Each row is one of 14 films with (010) faces that contain antimony. The columns give the mean nearest-neighbour distance and surface energy. These are calculated values (MACE-MPA-0, MACE 0.3.16).

```json
[
  {"crystal": "Fe2SbAsS2(010)", "crystal structure": "Pc", "film": "11.6 Å", "mean nearest-neighbour distance (Å)": 2.2502, "surface energy (J/m²)": 0.803},
  {"crystal": "Al5SbAs3P(010)", "crystal structure": "Imm2", "film": "8.2 Å", "mean nearest-neighbour distance (Å)": 2.4408, "surface energy (J/m²)": 0.612},
  {"crystal": "NiSb2(010)", "crystal structure": "Pnnm", "film": "9.4 Å", "mean nearest-neighbour distance (Å)": 2.5277, "surface energy (J/m²)": 0.603},
  {"crystal": "Al4InSbAs4(010)", "crystal structure": "Imm2", "film": "8.2 Å", "mean nearest-neighbour distance (Å)": 2.5022, "surface energy (J/m²)": 0.543},
  {"crystal": "AlGa3SbAs3(010)", "crystal structure": "Cm", "film": "6.1 Å", "mean nearest-neighbour distance (Å)": 2.4790, "surface energy (J/m²)": 0.533},
  {"crystal": "AlGa4SbAs4(010)", "crystal structure": "Cm", "film": "8.2 Å", "mean nearest-neighbour distance (Å)": 2.4834, "surface energy (J/m²)": 0.529},
  {"crystal": "Al2GaSb3(010)", "crystal structure": "Imm2", "film": "6.5 Å", "mean nearest-neighbour distance (Å)": 2.6569, "surface energy (J/m²)": 0.496},
  {"crystal": "AlGa3Sb4(010)", "crystal structure": "Cm", "film": "10.8 Å", "mean nearest-neighbour distance (Å)": 2.6558, "surface energy (J/m²)": 0.470},
  {"crystal": "Al3SbPN(010)", "crystal structure": "Cm", "film": "3.6 Å", "mean nearest-neighbour distance (Å)": 2.0392, "surface energy (J/m²)": 0.447},
  {"crystal": "AlGaInSb3(010)", "crystal structure": "Imm2", "film": "6.7 Å", "mean nearest-neighbour distance (Å)": 2.6973, "surface energy (J/m²)": 0.434},
  {"crystal": "NaCdSb(010)", "crystal structure": "Pnma", "film": "9.4 Å", "mean nearest-neighbour distance (Å)": 2.9631, "surface energy (J/m²)": 0.392},
  {"crystal": "GaIn2Sb2As(010)", "crystal structure": "Imm2", "film": "6.7 Å", "mean nearest-neighbour distance (Å)": 2.6739, "surface energy (J/m²)": 0.388},
  {"crystal": "CdSb(010)", "crystal structure": "Pbca", "film": "8.3 Å", "mean nearest-neighbour distance (Å)": 2.8280, "surface energy (J/m²)": 0.333},
  {"crystal": "GaAlSb2(010)", "crystal structure": "Cm", "film": "5.5 Å", "mean nearest-neighbour distance (Å)": 2.8123, "surface energy (J/m²)": 0.155}
]
```

Al3SbPN(010) has the smallest mean nearest-neighbour distance of all entries. NaCdSb(010) has the largest mean nearest-neighbour distance. Compare the mean nearest-neighbour distance and surface energy columns. Mostly, where the mean nearest-neighbour distance is larger, the surface energy is lower. The trend is not strict. For NiSb2(010) the mean nearest-neighbour distance is 2.5277 Å, for Al3SbPN(010) it is 2.0392 Å. So NiSb2(010) has the larger mean nearest-neighbour distance. But the surface energy of NiSb2(010) (0.603 J/m²) is higher than that of Al3SbPN(010) (0.447 J/m²).